Let us work through a set of 9 crystals that contain aluminium. Their density of states near the Fermi level and mean nearest-neighbour distance were calculated with GPAW 26.7.0 at the PBEsol level and are listed below.

| crystal | structure | DOS within 0.2 eV of the Fermi level (states/eV per atom) | mean nearest-neighbour distance (Å) |
|---|---|---|---|
| TiAlCoAg | Pmmm | 0.901 | 2.5777 |
| ZnAlCd | P4mm | 0.283 | 2.6764 |
| LaAl2Pd2 | P4/nmm | 0.771 | 2.6663 |
| Al3Pt | Cmmm | 0.322 | 2.6510 |
| AlCu6Ge | Pmm2 | 0.276 | 2.5654 |
| Nb6AlGa | Pm-3 | 1.391 | 2.6118 |
| Al4Ni3Cu2Pt | P3m1 | 0.517 | 2.3918 |
| AlBSbN | P3m1 | 0.106 | 1.8479 |
| SrAlSn | P-6m2 | 0.383 | 2.9361 |

Of all the crystals listed, Nb6AlGa has the highest density of states near the Fermi level, 1.391 states/eV per atom, while AlBSbN has the lowest, 0.106 states/eV per atom. In this set of crystals, knowing the density of states near the Fermi level tells us little about the mean nearest-neighbour distance.